# Overview of change in volume per atom and distance to the site's neighbours in point defects in crystals that contain silicon

The values of change in volume per atom and distance to the site's neighbours shown here for 8 point defects in crystals that contain silicon come from PET-OMat-S+D3(BJ) calculations carried out in UPET.

| crystal | crystal structure | defect | change in volume (%) | mean distance to neighbours (Å) |
|---|---|---|---|---|
| AlAgSiO4 | I-4 | B-doped, cell of 35 atoms | −3.322 | 1.486 |
| Si4SnC5 | I-4m2 | In-doped, cell of 50 atoms | 0.152 | 2.165 |
| SnSiO4 | P2 | In-doped, cell of 36 atoms | 0.480 | 2.036 |
| Si3N4 | P6_3/m | 3.12% C | 0.656 | 1.792 |
| TiSiO4 | F-43m | Al-doped, cell of 24 atoms | 2.744 | 1.748 |
| Cs2SiF6 | Fm-3m | Sb-doped, cell of 36 atoms | 3.020 | 2.059 |
| YNbSi2O8 | I-4 | In-doped, cell of 24 atoms | 6.232 | 2.051 |
| SiCO4 | P2_1 | Al-doped, cell of 24 atoms | 14.853 | 1.748 |

The distance to the site's neighbours ranges from 1.486 Å for B-doped AlAgSiO4 up to 2.165 Å for In-doped Si4SnC5. Across these crystals, the change in volume per atom and the distance to the site's neighbours do not appear to be related in any obvious way.